This table gives calculated values of the defect formation energy and outward shift of the neighbours for 16 point defects in crystals that contain platinum, with every calculation done in VASP at the PBE level.

```
crystal     crystal structure                                                             defect  defect formation energy (eV)  mean outward shift of neighbours (Å)
HfPtSi                   Pnma                                       Pt vacancy, cell of 23 atoms                          2.92                                 -0.05
Al2PtIr                P4/mmm                                Al-on-Pt antisite, cell of 32 atoms                          1.94                                 -0.01
KYPt2P2                  Pmm2                          P vacancy (site 1 of 2), cell of 23 atoms                          1.86                                  0.36
ZnPt5P                 P4/mmm                                 Zn-on-P antisite, cell of 28 atoms                          1.85                                  0.07
NaPt2             cubic Laves                                       Pt vacancy, cell of 23 atoms                          1.65                                  0.06
Pt2SnTe6                P-3m1                                       Sn vacancy, cell of 35 atoms                          1.36                                 -0.16
Pd3Pt              Cu3Au type                                       Pt vacancy, cell of 31 atoms                          1.31                                 -0.04
In6PtGe2O9              Fm-3m                                Ge-on-In antisite, cell of 36 atoms                          1.31                                 -0.07
AlAuPt10P2               Pmmm                        Pt vacancy (12-fold site), cell of 27 atoms                          0.81                                 -0.06
PdPt3Si4                   Pm                         Si vacancy (site 1 of 4), cell of 31 atoms                          0.69                                  0.00
PdPtTe2Se2                 Pm        Pt-on-Se antisite (next to 1 Pd and 2 Pt), cell of 24 atoms                          0.49                                 -0.03
Au2PdPt                  P2/m  Pt-on-Au antisite (next to 6 Au, 4 Pd and 2 Pt), cell of 32 atoms                          0.33                                 -0.02
PdPtSi2                Pmc2_1  Pd-on-Si antisite (next to 4 Pd, 2 Pt and 2 Si), cell of 32 atoms                          0.27                                  0.07
PdPtSi           half-Heusler                                Pd-on-Pt antisite, cell of 24 atoms                          0.18                                  0.02
PdPt                   P4/mmm                                Pt-on-Pd antisite, cell of 32 atoms                          0.07                                  0.00
Pt2Ru                    Immm                                Pt-on-Ru antisite, cell of 27 atoms                          0.03                                  0.03
```

At 0.36 Å, the outward shift of the neighbours of the P vacancy in KYPt2P2 is the largest in the table, whereas the Sn vacancy in Pt2SnTe6 has the smallest outward shift of the neighbours, with -0.16 Å. The outward shift of the neighbours does not follow the defect formation energy in any obvious pattern across this set of crystals. With a defect formation energy of 1.86 eV, the P vacancy in KYPt2P2 is very close to the Zn-on-P antisite in ZnPt5P at 1.85 eV, yet the outward shift of the neighbours of the P vacancy in KYPt2P2 is 0.36 Å compared with 0.07 Å for the Zn-on-P antisite in ZnPt5P. If the table is split into the 3 crystals that contain phosphorus and the others, the mean outward shift of the neighbours is 0.12 Å for the first group and -0.02 Å for the second.